**Elastic constant C44, formation energy, basal-plane product of resistivity and mean free path and c-axis Drude plasma energy of crystals of three elements**

The table below lists the elastic constant C44, formation energy, basal-plane product of resistivity and mean free path and c-axis Drude plasma energy of 11 crystals of three elements. All values were calculated with PBEsol in the unnamed code.

| crystal | structure | C44 (GPa) | formation energy (eV/atom) | basal-plane product of resistivity and mean free path (×10⁻¹⁶ Ω m²) | c-axis Drude plasma energy (eV) |
|---|---|---|---|---|---|
| TiAlW2 | P4/mmm | 79.03 | 0.05 | 17.208 | 7.092 |
| Ti2AlAg | P3m1 | 52.82 | −0.12 | 16.615 | 1.093 |
| NbPtMo2 | P4/mmm | 129.59 | −0.17 | 5.701 | 7.529 |
| TiTaAl2 | I4/mmm | 127.21 | −0.33 | 10.503 | 5.141 |
| MoSiAs | P4/nmm | 94.64 | −0.34 | 12.281 | 4.152 |
| Y3Zn2Ag | P4/mmm | 41.26 | −0.36 | 16.074 | 2.767 |
| LiLaSi | P6_3/mmc | 47.56 | −0.52 | 59.364 | 1.417 |
| Al3CoRh | P3m1 | 67.33 | −0.62 | 7.991 | 4.700 |
| ZrHfC | R3m | 49.97 | −0.70 | 12.829 | 3.353 |
| TiNb2C3 | P-3m1 | 234.00 | −0.75 | 9.191 | 6.324 |
| LaZrN2 | R-3m | 134.79 | −1.70 | 13.125 | 5.479 |

- The highest elastic constant C44 in the table is found for TiNb2C3 (234.00 GPa), and the lowest elastic constant C44 for Y3Zn2Ag (41.26 GPa).
- When the crystals are compared in pairs, the one with the higher c-axis Drude plasma energy usually also has the higher elastic constant C44.
- An exception to this tendency is formed by TiAlW2 and TiTaAl2. The c-axis Drude plasma energy of TiAlW2 is higher (7.092 eV against 5.141 eV), yet its elastic constant C44 (79.03 GPa) is lower than that of TiTaAl2 (127.21 GPa).
- A second case of this kind is given by NbPtMo2 and TiNb2C3. The c-axis Drude plasma energy is 7.529 eV for NbPtMo2 and 6.324 eV for TiNb2C3, so it is higher for NbPtMo2. The elastic constant C44, however, is 129.59 GPa for NbPtMo2 and 234.00 GPa for TiNb2C3, which means that it is lower for NbPtMo2.